Calculated maximum shift of a host atom and outward shift of the neighbours across point defects in crystals that contain silicon

We computed maximum shift of a host atom and outward shift of the neighbours with GFN1-xTB in tblite for 13 point defects in crystals that contain silicon, and the table gives the results.

```
crystal,crystal structure,defect,max. shift of a host atom (Å),mean outward shift of neighbours (Å)
SiGe4Sn3,P3m1,"Ge-on-Si antisite, cell of 32 atoms",0.0,0.03
SiGe6Sn,P3m1,"Ge-on-Si antisite, cell of 32 atoms",0.0,0.03
SiGe2,P3m1,"Si vacancy (site 2 of 2), +4.5% biaxial strain in the (0001) plane, cell of 23 atoms",0.1,-0.03
Si4Ge5Sn,Cm,"Si-on-Ge antisite (site 3 of 5), cell of 30 atoms",0.1,-0.05
SiGe3,Cm,"Si vacancy (site 3 of 3), cell of 35 atoms",0.1,-0.07
Si3Ge3SnC,Pmm2,"Ge-on-Sn antisite, cell of 32 atoms",0.2,-0.14
Si3Ge3Sn2,Cm,"Ge-on-Sn antisite (next to 2 Ge, 1 Si and 1 Sn), cell of 32 atoms",0.2,-0.15
Si3Ge4Sn,Amm2,"Si-on-Sn antisite, −2% biaxial strain in the (001) plane, cell of 32 atoms",0.2,-0.17
Si5SnC6,Cm,"C-on-Si antisite (site 5 of 5), cell of 24 atoms",0.3,-0.26
TaSi3C4,P3m1,"C-on-Si antisite (site 1 of 3), cell of 32 atoms",0.3,-0.27
Si5Ge7Sn2,Imm2,"Sn vacancy, cell of 27 atoms",0.4,-0.35
Si2GeSn,Pmm2,"Sn vacancy, +2% biaxial strain in the (001) plane, cell of 31 atoms",0.6,-0.44
Si7Sn,Pm,"Sn vacancy, −1% biaxial strain in the (001) plane, cell of 31 atoms",0.7,-0.59
```

Averaged over the 10 crystals that contain germanium, the outward shift of the neighbours is −0.13 Å, compared with −0.37 Å for the rest. There is a clear tendency in the table for a larger maximum shift of a host atom to come with a smaller outward shift of the neighbours.